The table reports maximum atomic spin moment and surface energy for 12 films with (010) faces. These values were not measured but calculated, with PBE in VASP 6.6.1.

```json
[
  {"crystal": "La2NiSnO6(010)", "crystal structure": "P2_1/c", "film": "5.8 Å", "max. spin moment of an atom (μB)": 1.504, "surface energy (J/m²)": 0.94},
  {"crystal": "Na2MnCl4(010)", "crystal structure": "Pbam", "film": "18.1 Å", "max. spin moment of an atom (μB)": 4.465, "surface energy (J/m²)": 0.22},
  {"crystal": "KEuAl2Au2(010)", "crystal structure": "Cm", "film": "9.7 Å", "max. spin moment of an atom (μB)": 6.640, "surface energy (J/m²)": 0.57},
  {"crystal": "Co4Pd(010)", "crystal structure": "Immm", "film": "3.5 Å", "max. spin moment of an atom (μB)": 1.886, "surface energy (J/m²)": 2.13},
  {"crystal": "Na2CoRuO4(010)", "crystal structure": "C2/m", "film": "6.1 Å", "max. spin moment of an atom (μB)": 2.530, "surface energy (J/m²)": 1.04},
  {"crystal": "FeCo(010)", "crystal structure": "Cmmm", "film": "6.1 Å", "max. spin moment of an atom (μB)": 2.822, "surface energy (J/m²)": 2.24},
  {"crystal": "Ni2AgAu(010)", "crystal structure": "C2/m", "film": "8.3 Å", "max. spin moment of an atom (μB)": 0.629, "surface energy (J/m²)": 1.16},
  {"crystal": "TaVSe4(010)", "crystal structure": "Cmmm", "film": "8.9 Å", "max. spin moment of an atom (μB)": 1.672, "surface energy (J/m²)": 0.13},
  {"crystal": "CoCuAg(010)", "crystal structure": "P2_1/m", "film": "6.7 Å", "max. spin moment of an atom (μB)": 1.890, "surface energy (J/m²)": 1.19},
  {"crystal": "Fe2CoPt(010)", "crystal structure": "Immm", "film": "6.4 Å", "max. spin moment of an atom (μB)": 2.930, "surface energy (J/m²)": 1.89},
  {"crystal": "CoNiCu(010)", "crystal structure": "Imm2", "film": "5.4 Å", "max. spin moment of an atom (μB)": 1.877, "surface energy (J/m²)": 2.05},
  {"crystal": "VO2(010)", "crystal structure": "Pnma", "film": "5.8 Å", "max. spin moment of an atom (μB)": 1.044, "surface energy (J/m²)": 0.20}
]
```

The largest maximum atomic spin moment in the table is found for KEuAl2Au2(010) (6.640 μB), and the smallest maximum atomic spin moment for Ni2AgAu(010) (0.629 μB). When the crystals are compared by surface energy, no consistent pattern in the maximum atomic spin moment emerges. A mean maximum atomic spin moment of 1.337 μB is obtained for the 3 crystals that contain nickel, and one of 2.875 μB for the rest.